This memo reports the surface energy and minimum direct gap of 10 films with (100) faces that contain arsenic. All values were calculated with PBEsol using Quantum ESPRESSO 7.5.

```
crystal           crystal structure    film  surface energy (J/m²)  minimum direct gap (eV)
In5As4P(100)                  I-4m2   8.6 Å                  0.563                     0.88
Ga2InAs2P(100)                 Imm2   6.1 Å                  0.708                     0.82
Ga5As2P3(100)                    C2  17.5 Å                  1.141                     1.16
AlGa4AsP4(100)                 Imm2   5.8 Å                  0.916                     0.68
AlGa4As5(100)                   I-4  18.0 Å                  1.007                     1.02
Al2BSbAs2(100)                 Imm2   3.9 Å                  0.683                     1.62
AlGaInAs3(100)                 Imm2   8.2 Å                  0.654                     1.10
Al2GaAs2P(100)                 Imm2   5.9 Å                  0.873                     0.58
Ga3In2SbAs4(100)              I-4m2   8.4 Å                  0.541                     0.54
Al2Ga3As2P3(100)               Imm2   3.9 Å                  0.678                     1.80
```

At 1.141 J/m², the surface energy of Ga5As2P3(100) is the highest in this set. That of Ga3In2SbAs4(100), at 0.541 J/m², is the lowest. From these data, no systematic connection between surface energy and minimum direct gap can be identified. The 4 crystals that contain indium have a mean surface energy of 0.617 J/m², compared with 0.883 J/m² for the remaining crystals.